The table below lists the defect formation energy and maximum shift of a host atom of 9 point defects in crystals that contain indium, all calculated with PET-MAD-S 1.6 in UPET 0.3.1.

<table>
<tr><th>crystal</th><th>crystal structure</th><th>defect</th><th>defect formation energy (eV)</th><th>max. shift of a host atom (Å)</th></tr>
<tr><td>AlIn7N8</td><td>Cm</td><td>In interstitial, cell of 33 atoms</td><td>6.2</td><td>0.853</td></tr>
<tr><td>GaIn2As3</td><td>P3m1</td><td>Ga vacancy, cell of 23 atoms</td><td>3.7</td><td>0.368</td></tr>
<tr><td>InB4Sb4P</td><td>I-4</td><td>Sb vacancy, cell of 29 atoms</td><td>1.3</td><td>2.471</td></tr>
<tr><td>InAgTeSe</td><td>I2_12_12_1</td><td>In interstitial, cell of 33 atoms</td><td>1.2</td><td>1.577</td></tr>
<tr><td>InAg5SnSb</td><td>Pmm2</td><td>Sb-on-In antisite, cell of 32 atoms</td><td>0.5</td><td>0.368</td></tr>
<tr><td>In3Sb2As</td><td>Imm2</td><td>As-on-Sb antisite, +2.25% biaxial strain in the (001) plane, cell of 30 atoms</td><td>-0.1</td><td>0.140</td></tr>
<tr><td>ScTaInC</td><td>P6_3mc</td><td>Sc-on-Ta antisite, +0.8% biaxial strain in the (0001) plane, cell of 32 atoms</td><td>-0.3</td><td>0.071</td></tr>
<tr><td>AlGa2InP4</td><td>I-42m</td><td>Li interstitial, cell of 33 atoms</td><td>-0.5</td><td>0.129</td></tr>
<tr><td>GaInBAs3</td><td>P3m1</td><td>Ga-on-In antisite, cell of 24 atoms</td><td>-0.6</td><td>0.200</td></tr>
</table>

As a rule of thumb for this table, the maximum shift of a host atom is larger in crystals whose defect formation energy is higher. The In interstitial in AlIn7N8 and the Sb vacancy in InB4Sb4P go against this. Although the In interstitial in AlIn7N8 has the higher defect formation energy of the two, 6.2 eV against 1.3 eV, its maximum shift of a host atom is smaller, 0.853 Å against 2.471 Å. The Sb vacancy in InB4Sb4P has the largest maximum shift of a host atom here, 2.471 Å, while the Sc-on-Ta antisite in ScTaInC has the smallest maximum shift of a host atom, 0.071 Å.